### Computed bulk modulus, elastic constant C13 and elastic constant C11, crystals that contain nitrogen

Given: the bulk modulus, elastic constant C13 and elastic constant C11 of 9 crystals that contain nitrogen, as calculated with PET-MAD-S 1.6 in UPET 0.3.1.

| crystal | structure | bulk modulus (GPa) | C13 (GPa) | C11 (GPa) |
|---|---|---|---|---|
| In5As4N | R3m | 62.40 | 38.3 | 95.0 |
| Al3Ga2As3N2 | R3m | 94.81 | 55.0 | 148.2 |
| ScAlGa2N4 | P-42m | 179.00 | 143.8 | 248.9 |
| GaIn2N3 | I-4m2 | 152.14 | 126.4 | 267.9 |
| Zr4AlN3 | P6_3/mmc | 163.45 | 102.0 | 312.1 |
| TiSi5N8 | I-4 | 237.87 | 188.5 | 325.4 |
| V4N5 | I4/m | 270.23 | 175.2 | 429.0 |
| Ta2NbN3 | P-62c | 270.73 | 117.1 | 475.5 |
| ScAlGaN3 | P3m1 | 237.01 | 86.6 | 484.6 |

Of these, Ta2NbN3 has the highest bulk modulus (270.73 GPa) and In5As4N the lowest bulk modulus (62.40 GPa). Where the bulk modulus is higher, the elastic constant C11 tends to be higher as well.

An exception: V4N5 has a higher bulk modulus than ScAlGaN3 (270.23 GPa against 237.01 GPa), and still its elastic constant C11 of 429.0 GPa is lower than that of ScAlGaN3, 484.6 GPa. The bulk modulus of TiSi5N8, 237.87 GPa, is close to that of ScAlGaN3, 237.01 GPa. The elastic constant C11 is not: 325.4 GPa for TiSi5N8, 484.6 GPa for ScAlGaN3.